**Crystals of two elements: density and volume per atom**

For 9 crystals of two elements, the table gives the density and volume per atom as obtained from SevenNet-l3i5 calculations carried out with SevenNet 0.13.0. Unlike the other columns, the mean atomic mass needs no calculation. It is fixed by the formula alone.

| crystal | structure | mean atomic mass (u) | density (g/cm³) | volume per atom (Å³) |
|---|---|---|---|---|
| TiAl | P-3m1 | 37.42 | 3.722 | 16.695 |
| GaN | P6_3/mmc | 41.87 | 6.135 | 11.331 |
| MoP4 | C2/c | 43.97 | 4.450 | 16.407 |
| Si2Ge3 | R3m | 54.81 | 4.088 | 22.265 |
| RuS2 | Pnnm | 55.06 | 5.927 | 15.427 |
| Nb5Si3 | P6_3/mcm | 68.60 | 6.910 | 16.485 |
| AsTe | rock salt | 101.26 | 6.429 | 26.155 |
| TaNb | R-3m | 136.93 | 12.071 | 18.837 |
| CuAu2 | P-3m1 | 152.50 | 15.489 | 16.349 |

- As a rule, though not always, a crystal with a higher density also has a higher mean atomic mass.
- GaN and Si2Ge3 go against this trend. GaN has the higher density of the two (6.135 g/cm³ against 4.088 g/cm³), yet its mean atomic mass, 41.87 u, is lower than that of Si2Ge3, 54.81 u.
- Why is Si2Ge3 less dense than GaN when its atoms are heavier? The volume per atom of Si2Ge3 is 22.265 Å³, against 11.331 Å³ for GaN. Because density equals the mean atomic mass divided by the volume per atom, the extra room taken by each atom of Si2Ge3 accounts for its lower density.
- The density ranges from 3.722 g/cm³ for TiAl to 15.489 g/cm³ for CuAu2.